## Table of volume per atom and density for crystals that contain tantalum

EAM calculations in LAMMPS 22 Jul 2025 supply the volume per atom and density for the 18 crystals that contain tantalum of this table. The mean atomic mass is not a calculated result but follows from the formula.

| crystal | structure | volume per atom (Å³) | mean atomic mass (u) | density (g/cm³) |
|---|---|---|---|---|
| ZrTa2 | I4/mmm | 19.39 | 151.0 | 12.93 |
| TiTa3 | Cmmm | 17.98 | 147.7 | 13.64 |
| TiTa6 | R-3 | 17.98 | 161.9 | 14.96 |
| TiTa2 | P-3m1 | 17.89 | 136.6 | 12.68 |
| TiTa | P-6m2 | 17.78 | 114.4 | 10.69 |
| TiTa | P-3m1 | 17.77 | 114.4 | 10.69 |
| Ti3Ta | Fm-3m | 17.77 | 81.1 | 7.58 |
| Ta5W | P2/m | 17.58 | 181.4 | 17.13 |
| TiTaAl4 | F222 | 17.51 | 56.1 | 5.32 |
| TaMo3 | Cu3Au type | 17.31 | 117.2 | 11.25 |
| TiTaAl6 | P4/mmm | 16.79 | 48.8 | 4.83 |
| TaPd | R-3m | 16.75 | 143.7 | 14.25 |
| TaW2 | CdI2 type | 16.47 | 182.9 | 18.43 |
| TiTaMo4 | P2/m | 16.30 | 102.1 | 10.40 |
| TaW5 | P2/m | 16.14 | 183.4 | 18.86 |
| TaWMo6 | Pm | 15.92 | 117.6 | 12.26 |
| TaCoMo | P3m1 | 15.17 | 111.9 | 12.25 |
| Ti2TaCo8Mo | P3m1 | 13.03 | 70.3 | 8.96 |

In this table, the mean atomic mass and the volume per atom show no clear relation. A mean volume per atom of 15.55 Å³ holds for the 5 crystals that contain molybdenum, and one of 17.52 Å³ for the others.